Here you will find 12 crystals of space group I-42d, each with its mean nearest-neighbour distance, elastic constant C12 and Debye temperature as calculated in SIESTA 5.4.2 at the LDA level.

| crystal | mean nearest-neighbour distance (Å) | C12 (GPa) | elastic Debye temperature (K) |
|---|---|---|---|
| CO2 | 1.39 | -14.6 | 1061 |
| TlCuTe2 | 2.63 | 42.9 | 164 |
| MgSiAs2 | 2.41 | 46.8 | 325 |
| AgInTe2 | 2.73 | 47.3 | 165 |
| ZnSnAs2 | 2.47 | 50.0 | 274 |
| AlAgTe2 | 2.64 | 50.7 | 198 |
| GaAgTe2 | 2.65 | 51.1 | 190 |
| ZnGeAs2 | 2.44 | 53.0 | 317 |
| GaAuTe2 | 2.65 | 55.2 | 173 |
| AlAuTe2 | 2.64 | 55.4 | 179 |
| InAgSe2 | 2.60 | 60.0 | 172 |
| MgSiN2 | 1.83 | 89.3 | 831 |

A larger mean nearest-neighbour distance tends to come with a lower Debye temperature in this table. GaAgTe2 and TlCuTe2 go against this: GaAgTe2 has a mean nearest-neighbour distance of 2.65 Å and TlCuTe2 one of 2.63 Å, but the Debye temperature is 190 K for GaAgTe2 and 164 K for TlCuTe2, so that of GaAgTe2 is higher. The mean nearest-neighbour distance ranges from 1.39 Å for CO2 up to 2.73 Å for AgInTe2.